## Minimum direct gaps of crystals that contain bismuth

Calculations with vdW-DF-cx, run in Quantum ESPRESSO 7.5, supply the minimum direct gaps of the 9 crystals that contain bismuth in the table. All calculations start from structures that rev-vdW-DF2 had already relaxed. Unlike the other columns, the mean atomic mass needs no calculation, since the formula fixes it.

```
crystal      structure  mean atomic mass (u)  minimum direct gap (eV)
PbBi4Te7         P-3m1                 161.4                     0.36
SnBi4Te7         P-3m1                 154.0                     0.32
InBiS2            P3m1                  97.0                     1.67
PbBi2Sb2Te7       P3m1                 146.8                     0.21
ScGeBiTe4          R3m                 119.6                     0.79
GeBi4Te7         P-3m1                 150.1                     0.41
SnBi2Sb2Te7       P3m1                 139.4                     0.17
GeBiSbS4           R3m                  75.9                     0.23
GeBi2Te4          R-3m                 143.0                     0.52
```

The minimum direct gap varies from crystal to crystal without any evident link to the mean atomic mass.